Table of linear thermal expansion coefficient at 300 K, Debye temperature and heat capacity at 300 K for crystals that contain nitrogen

Calculated linear thermal expansion coefficient at 300 K, Debye temperature and heat capacity at 300 K are given below for 15 crystals that contain nitrogen. All values were obtained with LDA using VASP.

| crystal | structure | linear thermal expansion at 300 K (×10⁻⁶/K) | elastic Debye temperature (K) | isobaric heat capacity at 300 K (J/(K·mol of atoms)) |
|---|---|---|---|---|
| Ba2NCl | R-3m | 12 | 229 | 24.16 |
| Sr2NCl | R-3m | 14 | 340 | 23.44 |
| CdGeN2 | R-3m | 10 | 497 | 20.32 |
| ZnGeN2 | R-3m | 12 | 611 | 20.06 |
| ScAlN2 | P4/mmm | 10 | 1019 | 18.67 |
| TiN | rock salt | 6 | 962 | 18.27 |
| LiMgN | half-Heusler | 12 | 924 | 18.00 |
| ScAl3N4 | Pm-3m | 8 | 1102 | 17.72 |
| TiAlN2 | P4/mmm | 7 | 1037 | 17.65 |
| ScAlN2 | C2/m | 5 | 715 | 17.27 |
| B4As3N | P-43m | 4 | 794 | 15.99 |
| AlN | wurtzite | 3 | 930 | 15.04 |
| AlN | zinc blende | 3 | 914 | 15.02 |
| B4AsN3 | P-43m | 4 | 1249 | 12.39 |
| BN | zinc blende | 2 | 1930 | 7.87 |

Crystals with a higher heat capacity at 300 K generally have a lower Debye temperature, though not without exception. The tendency does not hold for ScAlN2 (P4/mmm) and ScAlN2 (C2/m). Although ScAlN2 (P4/mmm) has a higher heat capacity at 300 K (18.67 J/(K·mol of atoms), against 17.27 J/(K·mol of atoms) for ScAlN2 (C2/m)), its Debye temperature of 1019 K is higher than the 715 K of ScAlN2 (C2/m).

ScAl3N4 and AlN (zinc blende) also run against the trend: ScAl3N4 has the higher heat capacity at 300 K (17.72 J/(K·mol of atoms) against 15.02 J/(K·mol of atoms)), yet its Debye temperature of 1102 K is higher than that of AlN (zinc blende) (914 K). Crystals that contain boron, of which there are 3, have a mean Debye temperature of 1324 K. The rest average 773 K.